**Comparing effective hole mass and minimum direct gap across crystals of space group P-4m2**

We used SIESTA with LDA to calculate the effective hole mass and minimum direct gap of 7 crystals of space group P-4m2. The table shows what came out. For the crystal structures we relied on a previous relaxation done with PBEsol. We did not need any calculation for the mean atomic mass, because it comes straight from the formula.

```
crystal    mean atomic mass (u)  hole mass (mₑ)  minimum direct gap (eV)
TiSi3C4                    22.5           0.676                      1.3
AlBP2                      24.9           0.321                      0.6
AlBAs2                     46.9           0.225                      0.7
Hf2SiGeO8                  48.8           3.443                      3.0
YTaO4                      55.6           1.329                      2.7
Al3GaSb4                   79.7           0.131                      0.9
Al3InSb4                   85.4           0.131                      0.9
```

Crystals with a larger minimum direct gap mostly also have a larger effective hole mass. One case that goes against this is Al3GaSb4 compared with AlBP2. With a minimum direct gap of 0.9 eV against 0.6 eV, Al3GaSb4 has the larger minimum direct gap, but its effective hole mass of 0.131 mₑ is smaller than the 0.321 mₑ of AlBP2.